We report the mean nearest-neighbour distance and density of 15 crystals that contain germanium, calculated at the MACE-MPA-0 level with MACE. The mean atomic mass is not a calculated result but follows directly from the formula.

| crystal | mean nearest-neighbour distance (Å) | mean atomic mass (u) | density (g/cm³) |
|---|---|---|---|
| Zr2SiGeTe8 (Pmmm) | 2.79 | 109 | 5.7 |
| Ti2Pt2SiGe (Pmn2_1) | 2.52 | 98 | 10.5 |
| NiPdSiGe (P2_1) | 2.38 | 66 | 7.7 |
| HfGeO4 (P2_1/c) | 1.94 | 53 | 7.8 |
| HfGeO4 (I4_1md) | 1.93 | 53 | 7.8 |
| HfGeSn2O8 (P-4m2) | 1.86 | 51 | 3.1 |
| SiGe (P1) | 2.41 | 50 | 4.3 |
| SiGe (Pnma) | 2.40 | 50 | 3.8 |
| SiGe (NiAs type) | 2.64 | 50 | 4.5 |
| Ge4SnC5 (I-4m2) | 2.02 | 47 | 6.0 |
| Hf3Si4GeO16 (P1) | 1.71 | 41 | 3.8 |
| BaGeP2O8 (C2/m) | 1.68 | 33 | 4.0 |
| Mg2GeO4 (spinel) | 1.89 | 26 | 4.2 |
| Si3GeO8 (P321) | 1.63 | 24 | 2.4 |
| Ge2B12C (Cm) | 1.70 | 19 | 3.4 |

The density ranges from 2.4 g/cm³ for Si3GeO8 to 10.5 g/cm³ for Ti2Pt2SiGe. The mean atomic mass and the density broadly rise together: where the mean atomic mass is higher, the density is mostly higher. The trend does not hold for HfGeSn2O8 and Mg2GeO4. Although HfGeSn2O8 has the higher mean atomic mass (51 u versus 26 u), its density of 3.1 g/cm³ is lower than the 4.2 g/cm³ of Mg2GeO4. Density is mean atomic mass over volume per atom, so the larger volume per atom of HfGeSn2O8 (27.702 Å³ against 10.496 Å³ for Mg2GeO4) makes it the less dense crystal despite its heavier atoms.